**Crystals that contain lanthanum: minimum direct gap, mean nearest-neighbour distance and formation energy**

For each of 15 crystals that contain lanthanum, the table shows the minimum direct gap, mean nearest-neighbour distance and formation energy. These are calculated values (r2SCAN, VASP).

```
crystal,structure,minimum direct gap (eV),mean nearest-neighbour distance (Å),formation energy (eV/atom)
Cs2LiLaF6,Fm-3m,7.5,2.37,-3.5718
LaYTa2O8,C2,4.7,1.98,-3.5666
La3YO6,Cm,4.4,2.34,-3.7709
La3LuO6,Cm,4.4,2.31,-3.7421
La2Lu2Y2O9,P3m1,4.2,2.30,-3.7739
LaAlO3,I4/mcm,4.2,2.03,-3.6870
LaSc3O6,Imm2,4.1,2.09,-3.7738
La2ScAlO6,I4/m,4.0,2.04,-3.7586
La3AlO6,Cm,3.7,2.09,-3.5619
LaTiAlGeO6,F-43m,3.0,2.05,-2.9311
La2Lu2N3F3,Pm,2.4,2.30,-2.7726
LaSeO,Cmce,1.7,2.40,-2.8839
LaCrS3,R-3c,0.8,2.49,-1.7216
LaAg2SbSe2O2,P4mm,0.6,2.52,-1.4221
La3SiI5,P-1,0.5,3.02,-1.6499
```

By formation energy, LaAg2SbSe2O2 comes out on top with -1.4221 eV/atom and La2Lu2Y2O9 at the bottom with -3.7739 eV/atom. Ordering the crystals by rising minimum direct gap puts them roughly in order of falling formation energy. Cs2LiLaF6 and LaSc3O6 run the other way. The minimum direct gap of Cs2LiLaF6, at 7.5 eV, is larger than the 4.1 eV of LaSc3O6, yet the formation energy of Cs2LiLaF6 is higher, at -3.5718 eV/atom against -3.7738 eV/atom. Crystals that contain oxygen (11 of them) average -3.3520 eV/atom in formation energy, against -2.4290 eV/atom for the remainder.